This table collects PBEsol results for the isotopically pure lattice thermal conductivity at 300 K and heat capacity at 300 K of 6 crystals of space group R-3m that contain nitrogen. I performed the calculations with Quantum ESPRESSO 7.5.

```
crystal  lattice thermal conductivity at 300 K, single isotopes (W/(m K))  isobaric heat capacity at 300 K (J/(K·mol of atoms))
Sr2IN                                                                2.75                                                  24.1
GaInN2                                                               4.97                                                  21.4
CdCN2                                                                6.21                                                  17.7
ScGaN2                                                              10.82                                                  19.7
CdGeN2                                                               7.70                                                  20.6
ZnGeN2                                                               6.15                                                  20.3
```

Across the table, the heat capacity at 300 K and the isotopically pure lattice thermal conductivity at 300 K broadly move in opposite directions. Compare ScGaN2 and CdCN2. The heat capacity at 300 K of ScGaN2 is higher (19.7 J/(K·mol of atoms) against 17.7 J/(K·mol of atoms)), but its isotopically pure lattice thermal conductivity at 300 K is higher (10.82 W/(m K) against 6.21 W/(m K)), contrary to the tendency. Of all entries, Sr2IN has the highest heat capacity at 300 K (24.1 J/(K·mol of atoms)) and CdCN2 the lowest (17.7 J/(K·mol of atoms)).